With HISS in the unnamed plane-wave code, we calculate the densities of states near the Fermi level of 9 crystals that contain carbon and list them below. All structures here are relaxed beforehand with r2SCAN. The mean atomic mass does not come from the calculations. It follows from the formula.

```
crystal,structure,DOS within 0.2 eV of the Fermi level (states/eV per atom),mean atomic mass (u)
Ti6AlSnC2,Fm-3m,0.44,45.7
Nb2CN,Pmmn,0.34,53.0
ZrNb3Al2C2,P3m1,0.31,56.0
TaNb4CN4,P3m1,0.20,62.1
Mo2C,P-31m,0.48,68.0
Zr6AlSnC2,Fm-3m,0.50,71.7
Nb6AlSnC2,Fm-3m,1.19,72.7
ZrTa3Al2C2,P3m1,0.27,89.0
Hf2CN,Pmmn,0.14,95.7
```

We see no clear link between the density of states near the Fermi level and the mean atomic mass here. The 3 crystals that contain tin have a mean density of states near the Fermi level of 0.71 states/eV per atom, while the others average 0.29 states/eV per atom. The density of states near the Fermi level is highest for Nb6AlSnC2 and lowest for Hf2CN: 1.19 states/eV per atom against 0.14 states/eV per atom.